Calculated degree of spin polarisation near the Fermi level, Fermi velocity, net spin moment per atom and density of states near the Fermi level of crystals that contain chlorine

We begin with a table of 6 crystals that contain chlorine. It shows the degree of spin polarisation near the Fermi level, Fermi velocity, net spin moment per atom and density of states near the Fermi level of each crystal, calculated in GPAW with PBE+D3(BJ).

| crystal | degree of spin polarisation (%) | mean Fermi velocity (×10⁵ m/s) | net moment per atom (μB) | DOS within 0.2 eV of the Fermi level (states/eV per atom) |
|---|---|---|---|---|
| VSBrCl (Imm2) | 98.54 | 1.29 | 0.3 | 0.6 |
| VBrClO (Imm2) | 99.97 | 1.38 | 0.2 | 0.4 |
| CuCl2 (R-3m) | 97.29 | 1.45 | 0.3 | 1.1 |
| MgMnPCl (R3m) | 63.45 | 2.08 | 1.1 | 0.6 |
| VTeBrCl (Imm2) | 84.00 | 2.62 | 0.4 | 0.5 |
| Fe2AsCl (P4mm) | 22.97 | 3.06 | 1.2 | 0.5 |

Of the crystals in the table, CuCl2 has the highest density of states near the Fermi level, 1.1 states/eV per atom, and VBrClO has the lowest, 0.4 states/eV per atom. For the crystals listed, density of states near the Fermi level and Fermi velocity appear to be unrelated. Averaged over the 3 crystals that contain vanadium, the density of states near the Fermi level comes to 0.5 states/eV per atom, compared with 0.7 states/eV per atom for the others.